**Minimum direct gaps computed for crystals that contain gallium**

The table lists minimum direct gaps for 12 crystals that contain gallium, calculated with LDA in Quantum ESPRESSO. The crystal structures had been relaxed with PBE+D3(BJ) before these calculations. Unlike the other columns, the mean atomic mass is taken from the formula.

```
crystal	structure	mean atomic mass (u)	minimum direct gap (eV)
Ga6In2TeSe7	P3m1	83.0	0.22
Ga8Te3Se3S2	Pm	77.6	0.36
GaCuBr4	P2/m	75.5	0.36
GaSe	P6_3mc	74.3	0.55
AlGaIn4Se3S3	Cm	74.1	1.27
GaInSeS	P3m1	73.9	0.47
GaInSeS	R3m	73.9	0.56
Ga4TeSeS2	P3m1	68.7	0.21
GaCuBr2Cl2	Cm	60.7	0.61
GaS	P6_3/mmc	50.9	1.32
GaS	P-6m2	50.9	1.29
Ga3P3H2	R3m	38.0	1.32
```

Crystals with a larger minimum direct gap mostly have a lower mean atomic mass. GaSe is an exception: its minimum direct gap is larger than that of Ga4TeSeS2 (0.55 eV against 0.21 eV), yet its mean atomic mass is higher (74.3 u against 68.7 u). The mean minimum direct gap is 0.26 eV among the 3 crystals that contain tellurium and 0.86 eV among the others.